Crystals that contain mercury: elastic constant C13, longitudinal speed of sound and elastic constant C12

The table covers 12 crystals that contain mercury. For each one it lists the elastic constant C13, longitudinal speed of sound and elastic constant C12, as calculated in VASP 6.6.1 with r2SCAN.

\begin{tabular}{lrrrr}
\hline
crystal & structure & C13 (GPa) & longitudinal speed of sound (km/s) & C12 (GPa) \\
\hline
HgTe & P3\_221 & 9.16 & 1.802 & 3 \\
HgSe & P3\_221 & 10.94 & 1.910 & 6 \\
Cu2HgI4 & I-42m & 15.53 & 2.337 & 20 \\
KHgSb & P6\_3/mmc & 7.74 & 2.779 & 30 \\
HgTe & wurtzite & 25.39 & 2.741 & 34 \\
Ga2HgTe4 & I-42m & 20.81 & 2.947 & 36 \\
Mg3Hg2S5 & I-4m2 & 53.19 & 4.368 & 37 \\
MgCdHgSe3 & P3m1 & 34.90 & 3.552 & 41 \\
MgHgSn2As4 & I-4 & 43.81 & 3.952 & 44 \\
Hg4SeS3 & P3m1 & 40.62 & 3.146 & 49 \\
GaAgHg2S4 & I-42m & 55.91 & 3.726 & 57 \\
CdHgS2 & P4/mmm & 64.01 & 3.920 & 57 \\
\hline
\end{tabular}

The elastic constant C13 runs from 7.74 GPa for KHgSb up to 64.01 GPa for CdHgS2. A higher elastic constant C12 usually goes with a higher elastic constant C13 in this table. This is a tendency, and it has exceptions. A counterexample is KHgSb, which has a higher elastic constant C12 than HgSe (30 GPa against 6 GPa) and still an elastic constant C13 that is lower (7.74 GPa against 10.94 GPa). Averaged over the 4 crystals that contain sulfur, the elastic constant C13 is 53.43 GPa, compared with 21.04 GPa for the remaining ones. Calculations of this kind do not show whether all of these crystals can be made. Some of them exist only on paper.